The table covers 13 crystals of space group Pmm2. Each row gives mean nearest-neighbour distance, density and formation energy as calculated with PBE, using VASP 6.6.1.

| crystal | mean nearest-neighbour distance (Å) | density (g/cm³) | formation energy (eV/atom) |
|---|---|---|---|
| NaLaAl2Ge2 | 2.74 | 4.18 | -0.3494 |
| YScAl2N4 | 2.11 | 4.63 | -1.3332 |
| ZrGeH2 | 1.93 | 5.33 | 0.0588 |
| In8Sb3As5 | 2.72 | 5.35 | -0.1767 |
| SiSn2C | 2.19 | 5.40 | 0.4644 |
| AlGaBiSb | 2.73 | 5.59 | -0.0541 |
| LaYNi2C4 | 1.86 | 6.20 | -0.3473 |
| In3Cu3Sb2 | 2.68 | 7.02 | 0.1006 |
| V3Cr3Ga2 | 2.37 | 7.23 | -0.1232 |
| Ta3Nb3As2P4 | 2.54 | 9.19 | -0.8578 |
| TiTaPb2O6 | 2.14 | 9.34 | -2.2171 |
| ZrHf2TiN4 | 2.23 | 10.08 | -1.7306 |
| Mn4Fe3CoPt4 | 2.66 | 12.15 | -0.0646 |

I see no clear relation between the formation energy and the density in this table. SiSn2C has the highest formation energy in the table, 0.4644 eV/atom, and TiTaPb2O6 the lowest, -2.2171 eV/atom.

Whether all of these crystals can be made is not something these calculations show, and some exist only on paper.